Calculated with PBEsol in VASP 6.6.1: volume per atom and density of 10 crystals of space group Pm. Mean atomic mass is a property of the formula, not a result of these runs.

```
crystal       volume per atom (Å³)  density (g/cm³)  mean atomic mass (u)
Ga2Au2Bi3Sb                 24.771           10.743                   160
Zr3Nb5Si8                   15.887            6.290                    60
PtIr2RuSi4                  13.986           11.768                    99
Ti4Nb4Si5Ge3                15.342            6.233                    58
Ta4NbCr3C4                  12.150           11.625                    85
AlInAg2Se4                  25.940            5.389                    84
NbCo4Ni3Si4                 11.223            7.608                    51
Al4GaIn5Sb10                31.801            5.142                    98
MgCdHg2Te4                  34.239            6.355                   131
Cs2Mg2I3Br3                 36.230            4.285                    93
```

36.230 Å³ for Cs2Mg2I3Br3 is the largest volume per atom listed. The smallest is 11.223 Å³, for NbCo4Ni3Si4. Density and volume per atom tend to move in opposite directions. A higher density usually comes with a smaller volume per atom.

The tendency does not always hold. For Ga2Au2Bi3Sb, the density is higher than for Ti4Nb4Si5Ge3 (10.743 g/cm³ against 6.233 g/cm³), and still its volume per atom is larger (24.771 Å³ against 15.342 Å³). Despite more room per atom, Ga2Au2Bi3Sb is the denser one. Its atoms are heavier on average, 160 u compared with 58 u in Ti4Nb4Si5Ge3, and since density is mean atomic mass divided by volume per atom, that settles it. Also against the tendency: PtIr2RuSi4 has a higher density than NbCo4Ni3Si4 (11.768 g/cm³ and 7.608 g/cm³), while its volume per atom is larger (13.986 Å³ and 11.223 Å³). Heavier atoms explain why PtIr2RuSi4 outweighs NbCo4Ni3Si4 per unit volume. The mean atomic mass is 99 u for PtIr2RuSi4 and 51 u for NbCo4Ni3Si4. With density equal to mean atomic mass over volume per atom, this outweighs the larger volume per atom of PtIr2RuSi4. Mean volume per atom: 13.651 Å³ for the 4 crystals that contain niobium, 27.828 Å³ for the others. Calculations of this kind do not show whether all these crystals can be made. Some exist only on paper.